We calculate basal-plane Drude plasma energy and volume per atom for 8 crystals of space group I4/mmm with PBEsol, using Quantum ESPRESSO, and list them below.

| crystal | basal-plane Drude plasma energy (eV) | volume per atom (Å³) |
|---|---|---|
| CuAu2 | 8.21 | 15.106 |
| Fe2CoNi | 6.32 | 10.807 |
| Ta2CuIr | 5.73 | 15.049 |
| TiAl2 | 4.87 | 15.859 |
| NbPd3 | 4.79 | 14.996 |
| YPd2Si2 | 4.60 | 16.630 |
| LiTi2 | 3.53 | 17.757 |
| Ti2Cd | 3.44 | 17.572 |

Of all entries, Fe2CoNi shows the smallest volume per atom, 10.807 Å³, and LiTi2 the largest volume per atom, 17.757 Å³. A larger volume per atom mostly comes with a lower basal-plane Drude plasma energy. Exceptions exist, among them CuAu2 and NbPd3. The volume per atom of CuAu2 is larger (15.106 Å³ versus 14.996 Å³), while its basal-plane Drude plasma energy is higher (8.21 eV versus 4.79 eV). Splitting the table gives a mean volume per atom of 17.063 Å³ for the 3 crystals that contain titanium and 14.518 Å³ for the rest. The crystals CuAu2 and NbPd3 have nearly the same volume per atom, 15.106 Å³ and 14.996 Å³, but clearly different basal-plane Drude plasma energies, 8.21 eV and 4.79 eV.